### Films that contain cobalt: calculated surface energy and mean nearest-neighbour distance

For 11 films that contain cobalt I computed the surface energy and mean nearest-neighbour distance with SevenNet-l3i5. The calculations were carried out in SevenNet 0.13.0, and the table summarizes the results.

```
crystal,crystal structure,film,surface energy (J/m²),mean nearest-neighbour distance (Å)
Co2PtIr(100),I-4m2,7.3 Å,2.623,2.50
ZrCo6Ge6(10-11),P6/mmm,7.6 Å,1.273,2.41
Co4Ir(100),C2/m,3.6 Å,2.394,2.38
CoPdGe2(100),P2_1,14.3 Å,0.819,2.38
Fe2CoPt(001),Cmcm,8.1 Å,1.917,2.36
CoRuSi2Sb2(11-20),R3m,4.2 Å,0.742,2.36
Co2NiSi6(100),Immm,7.6 Å,1.473,2.31
CoIrSiGe(001),P2_1,9.6 Å,1.333,2.31
CoAs2(010),P2_1/c,8.7 Å,0.998,2.30
FeCoSi4(11-20),R-3m,5.7 Å,1.759,2.28
Co2AsP(010),Pmn2_1,5.2 Å,1.569,2.26
```

The surface energies and mean nearest-neighbour distances in the table do not vary together in any evident manner. Of the crystals in the table, Co2PtIr(100) has the highest surface energy, 2.623 J/m², and CoRuSi2Sb2(11-20) has the lowest, 0.742 J/m².